Computed density and mean nearest-neighbour distance for a set of crystals of space group Pm that contain tin

We calculated the density and mean nearest-neighbour distance of 10 crystals of space group Pm that contain tin with PBEsol in VASP. The results are collected in the table below. The mean atomic mass follows from the chemical formula alone, so it is not a calculated result.

```
crystal        density (g/cm³)  mean nearest-neighbour distance (Å)  mean atomic mass (u)
Si3GeSn2P8                 3.2                               2.2853                  45.9
Mo2Sn2N5F5                 4.8                               1.9298                  42.5
Si3GeSn2As8                4.8                               2.4358                  71.0
Si3GeSn2N8                 4.8                               1.7906                  36.2
Zr2Sn2Te3SeS4              5.2                               2.6479                  84.2
Si3GeSn2Sb8                5.3                               2.6499                  97.7
GeSn                       5.6                               2.6062                  95.7
InSn4Sb3Se10               5.9                               2.7621                  96.9
Zn3Ag3Sn2                  8.6                               2.7218                  94.6
Ni2Cu3AgSn2                9.7                               2.5832                  81.7
```

As a rule of thumb for this table, the higher the mean atomic mass, the larger the mean nearest-neighbour distance. Not every pair of crystals follows it. The tendency does not hold for Si3GeSn2Sb8 and InSn4Sb3Se10. For Si3GeSn2Sb8, the mean atomic mass is 97.7 u and the mean nearest-neighbour distance is 2.6499 Å. For InSn4Sb3Se10, they are 96.9 u and 2.7621 Å. So Si3GeSn2Sb8 has the higher mean atomic mass but the smaller mean nearest-neighbour distance. InSn4Sb3Se10 has the largest mean nearest-neighbour distance, 2.7621 Å. Si3GeSn2N8 has the smallest, 1.7906 Å.